# Comparing minimum direct gap, density and volume per atom across crystals of space group C2/m that contain oxygen

For 6 crystals of space group C2/m that contain oxygen, we worked out the minimum direct gap, density and volume per atom. The method was optPBE-vdW, and the program was VASP. The table shows the values. These results say nothing about whether the crystals can be made. Some of them exist only on paper.

| crystal | minimum direct gap (eV) | density (g/cm³) | volume per atom (Å³) |
|---|---|---|---|
| LaGaAu2O4 | 1.067 | 8.539 | 16.20 |
| LaAlAu2O4 | 1.632 | 8.401 | 15.41 |
| LaInAu2O4 | 1.309 | 8.332 | 17.73 |
| LaScAu2O4 | 2.453 | 7.856 | 16.96 |
| LaCO | 2.998 | 5.285 | 17.48 |
| YCO | 3.163 | 4.483 | 14.44 |

The density and the minimum direct gap tend to move in opposite directions. A crystal with a higher density usually has a smaller minimum direct gap. An exception is LaAlAu2O4. Its density is higher than that of LaInAu2O4, at 8.401 g/cm³ against 8.332 g/cm³. Its minimum direct gap is larger, though, at 1.632 eV against 1.309 eV. The largest minimum direct gap belongs to YCO, with 3.163 eV. The smallest minimum direct gap belongs to LaGaAu2O4, with 1.067 eV.